# Table of outward shift of the neighbours, defect formation energy and maximum shift of a host atom for osmium vacancies

For 6 osmium vacancies, the table gives the outward shift of the neighbours, defect formation energy and maximum shift of a host atom as calculated with r2SCAN in VASP.

| crystal | crystal structure | defect | mean outward shift of neighbours (Å) | defect formation energy (eV) | max. shift of a host atom (Å) |
|---|---|---|---|---|---|
| OsMo3 | Pm-3n | Os vacancy, cell of 31 atoms | -0.05 | 3.371 | 0.050 |
| LaOs4As12 | Im-3 | Os vacancy, cell of 33 atoms | -0.01 | 2.940 | 0.032 |
| OsB2 | Pmmn | Os vacancy, cell of 23 atoms | -0.08 | 2.579 | 0.127 |
| OsSe2 | Pa-3 | Os vacancy, cell of 23 atoms | 0.04 | 1.898 | 0.044 |
| TiOsP | P-62m | Os vacancy, cell of 26 atoms | -0.03 | 0.631 | 0.221 |
| OsO2 | rutile | Os vacancy, cell of 23 atoms | 0.23 | -1.075 | 0.297 |

Where the defect formation energy is higher, the maximum shift of a host atom is mostly smaller. A counterexample is the Os vacancy in OsMo3, whose defect formation energy of 3.371 eV is higher than the 2.940 eV of the Os vacancy in LaOs4As12, while its maximum shift of a host atom, 0.050 Å, is larger than the 0.032 Å found for the Os vacancy in LaOs4As12. The defect formation energy of the Os vacancy in OsMo3, 3.371 eV, is the highest in the table, and that of the Os vacancy in OsO2, -1.075 eV, is the lowest. Energies are for neutral defects whose atoms are exchanged with the pure elements.